Calculations with HSE06 in VASP were carried out for 12 crystals of space group R-3c. The table lists the resulting band gaps. The structures were not relaxed in these runs. They had been relaxed earlier with PBEsol. The mean atomic mass was not a result of the calculations. It followed from the chemical formula.

```json
[
  {"crystal": "Mn2Se3", "mean atomic mass (u)": 69, "band gap (eV)": 0.00},
  {"crystal": "LiBiS3", "mean atomic mass (u)": 62, "band gap (eV)": 0.00},
  {"crystal": "LiBiSe3", "mean atomic mass (u)": 91, "band gap (eV)": 0.00},
  {"crystal": "LiBiO3", "mean atomic mass (u)": 53, "band gap (eV)": 1.69},
  {"crystal": "AlInO3", "mean atomic mass (u)": 38, "band gap (eV)": 3.74},
  {"crystal": "Ba4HfO6", "mean atomic mass (u)": 75, "band gap (eV)": 4.57},
  {"crystal": "LiTaO3", "mean atomic mass (u)": 47, "band gap (eV)": 4.76},
  {"crystal": "LaLuO3", "mean atomic mass (u)": 72, "band gap (eV)": 5.74},
  {"crystal": "ScBO3", "mean atomic mass (u)": 21, "band gap (eV)": 6.37},
  {"crystal": "GaF3", "mean atomic mass (u)": 32, "band gap (eV)": 7.55},
  {"crystal": "Al2O3", "mean atomic mass (u)": 20, "band gap (eV)": 7.96},
  {"crystal": "ScF3", "mean atomic mass (u)": 25, "band gap (eV)": 8.84}
]
```

As a rule, where the mean atomic mass was higher, the band gap was smaller. The trend did not hold for Ba4HfO6 compared with LiBiS3. Although Ba4HfO6 had the higher mean atomic mass (75 u versus 62 u), its band gap (4.57 eV) was larger than that of LiBiS3 (0.00 eV).